Results for point defects in crystals that contain aluminium: outward shift of the neighbours, defect formation energy and maximum shift of a host atom

Calculations with PBE, run in GPAW, provide the outward shift of the neighbours, defect formation energy and maximum shift of a host atom of the 15 point defects in crystals that contain aluminium below.

```
crystal       crystal structure                                                                  defect  mean outward shift of neighbours (Å)  defect formation energy (eV)  max. shift of a host atom (Å)
AlGa4In3As8                  Pm                       Al-on-Ga antisite (site 4 of 4), cell of 32 atoms                                   0.0                         -0.27                           0.02
Al3Ag                Cu3Au type                                     Ag-on-Al antisite, cell of 32 atoms                                   0.0                         -0.46                           0.03
MgAl2                    I4/mmm                                     Al-on-Mg antisite, cell of 27 atoms                                   0.0                         -0.05                           0.04
NaAlO2                     R-3m  Na vacancy, +1.2% biaxial strain in the (0001) plane, cell of 27 atoms                                   0.0                          3.46                           0.09
AlGa2As3                   P3m1             Ga-on-As antisite (next to 1 Al and 3 Ga), cell of 54 atoms                                   0.0                          2.20                           0.10
AlBAs2                    P-4m2                                     As-on-Al antisite, cell of 32 atoms                                   0.1                          2.27                           0.14
Ga3AlAs4                   Amm2                                     As-on-Al antisite, cell of 32 atoms                                   0.1                          2.22                           0.14
Ba3AlAs3                   Cmce                             As vacancy (next to 1 Al), cell of 27 atoms                                   0.0                          2.97                           0.16
Al2In2Te3Se3                  –                Te-on-In antisite (5-fold site), sheet, cell of 20 atoms                                   0.1                          1.44                           0.22
AlGa7As8                     Cm                              Ga vacancy (site 4 of 5), cell of 31 atoms                                  -0.2                          3.14                           0.24
Al4C3                      R-3m                               C vacancy (5-fold site), cell of 27 atoms                                   0.0                          2.83                           0.24
Sc4AlInN6                  Cmmm                               N vacancy (site 2 of 4), cell of 23 atoms                                   0.0                          1.56                           0.28
Al2BAs3                    P3m1                              Al vacancy (site 2 of 2), cell of 23 atoms                                  -0.2                          2.97                           0.29
Al3As2P                    C222                              As vacancy (site 2 of 3), cell of 23 atoms                                  -0.2                          3.87                           0.33
Al2AsP                      R3m                               P vacancy (site 2 of 2), cell of 31 atoms                                  -0.1                          3.97                           0.35
```

The table shows a tendency for the defect formation energy to be higher when the maximum shift of a host atom is larger. Compared with the Na vacancy in NaAlO2, the N vacancy in Sc4AlInN6 has a larger maximum shift of a host atom (0.28 Å against 0.09 Å) and still a defect formation energy that is lower (1.56 eV against 3.46 eV). Among the crystals that contain indium, 3 in number, the defect formation energy averages 0.91 eV. Among the rest it averages 2.45 eV. The defect formation energy ranges from -0.46 eV for the Ag-on-Al antisite in Al3Ag to 3.97 eV for the P vacancy in Al2AsP.

The defects are neutral, and their energies refer to atoms exchanged with the pure elements.